For 15 crystals of the WC type, we calculated the Fermi velocity and density of states near the Fermi level with PBE, using FLEUR, and the results are collected in the table below. The calculations start from structures that had already been relaxed with PBEsol. The mean atomic mass is included for reference and is obtained from the formula alone, not from the calculations.

| crystal | mean atomic mass (u) | mean Fermi velocity (×10⁵ m/s) | DOS within 0.2 eV of the Fermi level (states/eV per atom) |
|---|---|---|---|
| BP | 21 | 15.0 | 0.3 |
| ZnCd | 89 | 12.7 | 0.3 |
| CdAg | 110 | 12.4 | 0.3 |
| SiC | 20 | 10.7 | 0.3 |
| TaAl | 104 | 5.9 | 0.5 |
| WB | 97 | 4.3 | 0.8 |
| CoPt | 127 | 3.8 | 1.0 |
| CuRu | 82 | 3.7 | 1.2 |
| VAl | 39 | 3.7 | 0.7 |
| FePd | 81 | 3.5 | 0.9 |
| CoW | 121 | 3.5 | 1.0 |
| CoRh | 81 | 3.5 | 1.2 |
| TiCu | 56 | 2.9 | 1.1 |
| MgCo | 42 | 2.5 | 1.3 |
| HfV | 115 | 2.4 | 1.4 |

For the 4 crystals that contain cobalt, the mean density of states near the Fermi level comes to 1.1 states/eV per atom, against 0.7 states/eV per atom for all others. The density of states near the Fermi level and the Fermi velocity largely run against each other, so a higher density of states near the Fermi level mostly comes with a lower Fermi velocity. An exception is CuRu: its density of states near the Fermi level is higher than that of FePd (1.2 states/eV per atom against 0.9 states/eV per atom), yet its Fermi velocity is higher (3.7 ×10⁵ m/s against 3.5 ×10⁵ m/s).